This page collects 6 films with (101) faces together with their density of states near the Fermi level and work function, which we calculated with vdW-DF-cx using VASP. These calculations start from structures that had already been relaxed with PBEsol.

```
crystal         crystal structure                     film  DOS within 0.2 eV of the Fermi level (states/eV per atom)  work function (eV)
CaCo2As2(101)              I4/mmm                   11.0 Å                                                        0.7                4.65
NiRuSi3Ge(101)                  –  13 Å, Ge at the surface                                                        0.3                4.60
Ni2B(101)                  I4/mcm                    8.0 Å                                                        0.6                5.02
AlNiRuSi3(101)                  –  13 Å, Al at the surface                                                        0.4                4.41
CuO(101)                 P4_2/mmc                   12.6 Å                                                        0.6                5.54
NiRuSi4(101)                    –  13 Å, Si at the surface                                                        0.3                5.11
```

Of all the crystals in the table, CuO(101) has the largest work function at 5.54 eV, while AlNiRuSi3(101) has the smallest at 4.41 eV. We could not find any clear connection between the density of states near the Fermi level and the work function in these crystals. If we separate out the 3 crystals that contain silicon, their mean work function is 4.71 eV, against 5.07 eV for the remainder of the table.